Volume per atom and formation energy of crystals that contain hafnium

For 6 crystals that contain hafnium, the volume per atom and formation energy were obtained from r2SCAN calculations in VASP 6.6.1 and are collected in the following table.

| crystal | structure | volume per atom (Å³) | formation energy (eV/atom) |
|---|---|---|---|
| BaSrHfSnO6 | P4/n | 13.9 | −3.14 |
| HfTi3AlN3 | P-6m2 | 11.9 | −1.65 |
| Hf3WMo2N6 | P-62m | 10.8 | −1.00 |
| HfTiV2Si4 | Pm | 14.5 | −0.56 |
| HfSn2N4 | P2_1/m | 16.4 | −0.49 |
| HfCuSn | P6_3/mmc | 18.1 | −0.28 |

On the whole, crystals with a larger volume per atom are found to have a higher formation energy. An exception is found for BaSrHfSnO6 and Hf3WMo2N6. The volume per atom of BaSrHfSnO6 is larger (13.9 Å³ against 10.8 Å³), yet its formation energy is lower (−3.14 eV/atom against −1.00 eV/atom). The largest volume per atom in the table is found for HfCuSn (18.1 Å³), and the smallest for Hf3WMo2N6 (10.8 Å³).